### On the net spin moment per atom and density of states near the Fermi level of crystals of two elements

The table lists the net spin moment per atom and density of states near the Fermi level of 16 crystals of two elements, calculated with LDA in VASP. All structures used here had first been relaxed with PBEsol.

```
crystal	structure	net moment per atom (μB)	DOS within 0.2 eV of the Fermi level (states/eV per atom)
LiTi2	P6_3/mmc	0.000	1.9
Co3Si	P6_3/mmc	0.000	1.2
AlCo	Cm	0.000	0.9
ThNi5	P6/mmm	0.106	1.2
AlNi7	I4/mmm	0.311	1.4
NiPd3	C2/c	0.442	1.8
CrSn2	P6_422	0.687	0.9
MnAs	Pnma	0.764	0.6
MnCu3	Cmmm	0.853	0.5
CoRh	WC type	1.044	1.5
Co3Ir	P-6m2	1.099	1.4
Fe4N	Pm-3m	1.338	1.1
GaFe3	Fm-3m	1.433	0.9
Fe3Ni	C2/m	1.524	1.7
FePd	NiAs type	1.543	0.8
FeCo	Cmmm	2.093	1.1
```

The density of states near the Fermi level does not follow the net spin moment per atom in any recognisable way within this table. The 5 crystals that contain iron have a mean net spin moment per atom of 1.586 μB, the others one of 0.482 μB. A nearly equal net spin moment per atom, 1.524 μB for Fe3Ni and 1.543 μB for FePd, does not mean a similar density of states near the Fermi level. The values are 1.7 states/eV per atom and 0.8 states/eV per atom.